Below are minimum direct gap and effective electron mass of 6 crystals of two elements. The values come from LDA calculations run in CP2K 2026.2. These calculations start from structures relaxed with r2SCAN+D3(BJ). The mass column is derived from the formula alone.

| crystal | structure | mean atomic mass (u) | minimum direct gap (eV) | electron mass (mₑ) |
|---|---|---|---|---|
| PbI2 | CdI2 type | 154 | 2.05 | 0.29 |
| HgBr | I4/mmm | 140 | 2.48 | 0.34 |
| SnBr4 | P2_1/c | 88 | 2.31 | 0.52 |
| SiBr4 | P2_1/c | 70 | 3.90 | 0.77 |
| Sb2O3 | Fd-3m | 58 | 3.40 | 0.77 |
| GeP | C2/m | 52 | 0.56 | 0.40 |

As a rule, the minimum direct gap is larger in crystals whose effective electron mass is larger. SnBr4 and HgBr go against this tendency. SnBr4 has the larger effective electron mass (0.52 mₑ against 0.34 mₑ), yet its minimum direct gap is smaller: 2.31 eV against 2.48 eV.